Results for crystals that contain strontium: net spin moments per atom

Below are 8 crystals that contain strontium with their net spin moments per atom, as calculated in VASP with r2SCAN. The structures used here come from an earlier relaxation with PBEsol. The mean atomic mass is simply derived from the formula, so it does not depend on the calculations.

```
crystal             mean atomic mass (u)  net moment per atom (μB)
Sr2TiMnO6 (Fm-3m)                     37                       0.3
SrZrFe2O6 (R32)                       39                       0.9
Sr2FeCuO6 (Fm-3m)                     39                       0.4
Sr2MnInO5F (Pmmm)                     44                       0.3
Sr2NbRuO6 (I4/m)                      47                       0.1
Sr2RuBiO6 (P4/mmm)                    58                       0.2
SrFePbBiO6 (F-43m)                    66                       0.3
SrFeSnBi (I4/mmm)                    118                       0.0
```

There is a rough trend that the net spin moment per atom is smaller where the mean atomic mass is higher. SrFePbBiO6 and Sr2NbRuO6 do not follow this. The mean atomic mass of SrFePbBiO6 is higher (66 u versus 47 u), but its net spin moment per atom of 0.3 μB is larger than the 0.1 μB of Sr2NbRuO6. Of all crystals in the table, SrZrFe2O6 has the largest net spin moment per atom (0.9 μB) and SrFeSnBi the smallest net spin moment per atom (0.0 μB). Looking at the 3 crystals that contain bismuth, their net spin moment per atom averages 0.2 μB. The other crystals average 0.4 μB.